**Table of formation energy, maximum atomic spin moment and volume per atom for crystals of three elements**

The table below gives the formation energy, maximum atomic spin moment and volume per atom of 16 crystals of three elements, as calculated with PBE in VASP. As a rule, PBE gives slightly larger volumes than are measured, and therefore slightly lower densities.

| crystal | formation energy (eV/atom) | max. spin moment of an atom (μB) | volume per atom (Å³) |
|---|---|---|---|
| Mg6VMn6 (C222) | 0.37 | 2.91 | 16.9 |
| Mn2OsC2 (P4/mbm) | 0.41 | 2.85 | 9.9 |
| Cr2Ge3As4 (P6_3/mmc) | 0.20 | 2.85 | 18.9 |
| Fe3NiP2 (Pmc2_1) | −0.49 | 2.03 | 11.0 |
| Cr21Fe2C6 (Fm-3m) | −0.06 | 1.78 | 10.1 |
| Co6AgIr (P-6m2) | 0.15 | 1.73 | 12.2 |
| TiTaFe4 (P3m1) | −0.25 | 1.59 | 12.8 |
| SrCo3P (P4/nmm) | −0.20 | 1.45 | 15.5 |
| Hf3Cr3B (Fd-3m) | −0.07 | 0.93 | 15.7 |
| FeNi2B3 (C2/m) | −0.29 | 0.75 | 8.0 |
| Co2MoGe3 (Pmc2_1) | −0.12 | 0.41 | 14.2 |
| Nb10Cr3Si (P6_3/mmc) | 0.08 | 0.00 | 17.2 |
| Ta5Co4P4 (I4/m) | −0.77 | 0.00 | 13.3 |
| Lu6InCo2 (Immm) | −0.31 | 0.00 | 23.4 |
| LaAl3Co2 (Cmcm) | −0.50 | 0.00 | 17.0 |
| ZrCo3Si7 (R-3c) | −0.49 | 0.00 | 13.1 |

At the upper end of the range in formation energy stands Mn2OsC2, with 0.41 eV/atom. At the lower end stands Ta5Co4P4, with −0.77 eV/atom. A tendency is apparent: the formation energy is mostly higher in those crystals where the maximum atomic spin moment is larger. Compare Fe3NiP2 and Nb10Cr3Si: the maximum atomic spin moment is larger for Fe3NiP2 (2.03 μB against 0.00 μB), whereas the formation energy of Fe3NiP2 is lower (−0.49 eV/atom against 0.08 eV/atom). This does not follow the tendency. Taking separately the 3 crystals that contain phosphorus, one obtains a mean formation energy of −0.49 eV/atom. The remaining crystals give −0.07 eV/atom.